### Band gap and lattice parameter a of crystals of space group R-3m that contain indium

For this part of the report, 8 crystals of space group R-3m that contain indium were calculated with LAK in VASP, and their band gap and lattice parameter a are given in the table. The column with the mean atomic mass was added from the formulas and was not an output of the calculations.

| crystal | band gap (eV) | mean atomic mass (u) | a (Å) |
|---|---|---|---|
| InAlN2 | 2.4 | 42.45 | 3.09 |
| Sc2Ga2InN5 | 2.3 | 41.42 | 3.17 |
| LiInO2 | 3.1 | 38.44 | 3.21 |
| InAgO2 | 0.9 | 63.67 | 3.34 |
| LiInS2 | 2.5 | 46.47 | 3.79 |
| LiInSe2 | 1.6 | 69.93 | 3.98 |
| In2Pd3 | 0.0 | 109.78 | 4.71 |
| Li3In2 | 0.0 | 50.09 | 4.81 |

I found that a larger lattice parameter a usually went together with a higher mean atomic mass. The trend was broken by LiInO2 and InAlN2: although the lattice parameter a of LiInO2 (3.21 Å) was larger than that of InAlN2 (3.09 Å), its mean atomic mass (38.44 u) was lower than that of InAlN2 (42.45 u). In the series LiInO2 3.21 Å, LiInS2 3.79 Å, LiInSe2 3.98 Å, only one element changed, moving down a group of the periodic table, and the lattice parameter a increased at every step.